# Computed Debye temperature, Young's modulus and volume per atom of crystals of two elements

Here we look at 16 crystals of two elements. For each one the table gives Debye temperature, Young's modulus and volume per atom, calculated with PET-OMAD-S using UPET 0.3.1.

```json
[
  {"crystal": "VN", "structure": "rock salt", "elastic Debye temperature (K)": 799.63, "Young's modulus (GPa)": 397, "volume per atom (Å³)": 8.43},
  {"crystal": "ZrH2", "structure": "I4/mmm", "elastic Debye temperature (K)": 322.62, "Young's modulus (GPa)": 64, "volume per atom (Å³)": 8.93},
  {"crystal": "FeS2", "structure": "Pa-3", "elastic Debye temperature (K)": 697.42, "Young's modulus (GPa)": 308, "volume per atom (Å³)": 12.59},
  {"crystal": "MoP", "structure": "WC type", "elastic Debye temperature (K)": 531.03, "Young's modulus (GPa)": 286, "volume per atom (Å³)": 14.07},
  {"crystal": "TaPd5", "structure": "C2/m", "elastic Debye temperature (K)": 341.17, "Young's modulus (GPa)": 222, "volume per atom (Å³)": 14.80},
  {"crystal": "Zn3Ag5", "structure": "Amm2", "elastic Debye temperature (K)": 230.99, "Young's modulus (GPa)": 80, "volume per atom (Å³)": 15.55},
  {"crystal": "AgPt", "structure": "P4/mmm", "elastic Debye temperature (K)": 252.03, "Young's modulus (GPa)": 155, "volume per atom (Å³)": 15.65},
  {"crystal": "W6Mo", "structure": "C2/m", "elastic Debye temperature (K)": 335.69, "Young's modulus (GPa)": 305, "volume per atom (Å³)": 15.66},
  {"crystal": "Pd3Sn", "structure": "Cu3Au type", "elastic Debye temperature (K)": 312.33, "Young's modulus (GPa)": 169, "volume per atom (Å³)": 15.67},
  {"crystal": "SnC", "structure": "zinc blende", "elastic Debye temperature (K)": 449.85, "Young's modulus (GPa)": 199, "volume per atom (Å³)": 15.94},
  {"crystal": "PbF2", "structure": "fluorite", "elastic Debye temperature (K)": 202.07, "Young's modulus (GPa)": 52, "volume per atom (Å³)": 17.11},
  {"crystal": "SrPd5", "structure": "P6/mmm", "elastic Debye temperature (K)": 303.71, "Young's modulus (GPa)": 143, "volume per atom (Å³)": 18.08},
  {"crystal": "Mg5Al3", "structure": "Amm2", "elastic Debye temperature (K)": 247.20, "Young's modulus (GPa)": 24, "volume per atom (Å³)": 19.68},
  {"crystal": "YS", "structure": "rock salt", "elastic Debye temperature (K)": 350.47, "Young's modulus (GPa)": 107, "volume per atom (Å³)": 20.32},
  {"crystal": "Ga6As", "structure": "R-3m", "elastic Debye temperature (K)": 240.77, "Young's modulus (GPa)": 55, "volume per atom (Å³)": 23.29},
  {"crystal": "InP", "structure": "zinc blende", "elastic Debye temperature (K)": 290.90, "Young's modulus (GPa)": 81, "volume per atom (Å³)": 25.42}
]
```

The highest Debye temperature in this set belongs to VN, and the lowest Debye temperature belongs to PbF2. Their values are 799.63 K and 202.07 K. On the whole, a higher Young's modulus goes with a higher Debye temperature in this table. A few crystals may not follow this. AgPt and ZrH2 go against this tendency. AgPt has the higher Young's modulus of the two (155 GPa and 64 GPa), but its Debye temperature of 252.03 K is lower than that of ZrH2, which is 322.62 K. FeS2 has a Young's modulus of 308 GPa and W6Mo one of 305 GPa, so the two are nearly equal in this respect. Their Debye temperature tells a different story: 697.42 K for FeS2, 335.69 K for W6Mo.